### Elemental crystals and their calculated elastic constant C12, effective hole mass and shear modulus

For 6 elemental crystals, the elastic constant C12, effective hole mass and shear modulus were calculated with PBEsol, using VASP 6.6.1, and are collected in the table that follows.

| crystal | C12 (GPa) | hole mass (mₑ) | shear modulus (GPa) |
|---|---|---|---|
| S (P3_121) | 2.58 | 0.9 | 6.80 |
| Se (P3_121) | 10.43 | 0.2 | 19.63 |
| Si (diamond) | 62.37 | 0.2 | 61.61 |
| B (R-3m) | 113.24 | 0.3 | 204.10 |
| C (diamond) | 141.53 | 0.3 | 526.01 |
| C (P6_3/mmc) | 107.89 | 0.5 | 532.75 |

In this table, the effective hole mass and the shear modulus show no clear relation to each other.